### Crystals of space group I-4 that contain oxygen, calculated volume per atom, density and formation energy

This page collects calculated volume per atom, density and formation energy for 11 crystals of space group I-4 that contain oxygen. The calculations used SevenNet-l3i5 in SevenNet 0.13.0.

```
crystal,volume per atom (Å³),density (g/cm³),formation energy (eV/atom)
Hf2NbAlO8,10.753,7.78,-3.10
ZrHfTi2O8,10.939,6.24,-3.22
Zr2NbAlO8,11.054,5.39,-3.00
Zn4SiGeO8,12.205,4.76,-1.79
SrHfTiPbO6,13.191,7.77,-2.84
SrCaSnPbO6,14.151,6.45,-1.92
YMg4NbO8,14.691,3.29,-2.64
ZnSO4,15.932,2.80,-1.43
AlPO4,16.252,2.08,-2.67
SiO2,16.653,2.00,-2.80
GeSnO4,19.921,3.55,-1.47
```

A larger volume per atom mostly goes with a lower density here. SrHfTiPbO6 breaks the pattern when set beside ZrHfTi2O8. Its volume per atom is larger (13.191 Å³ against 10.939 Å³). Its density, however, is higher (7.77 g/cm³ against 6.24 g/cm³). Density is the mean atomic mass divided by the volume per atom. For SrHfTiPbO6, the volume per atom is larger than for ZrHfTi2O8. But the mean atomic mass is also larger: 62 u against 41 u. That difference in mass is why SrHfTiPbO6 ends up denser. The volume per atom ranges from 10.753 Å³ for Hf2NbAlO8 to 19.921 Å³ for GeSnO4.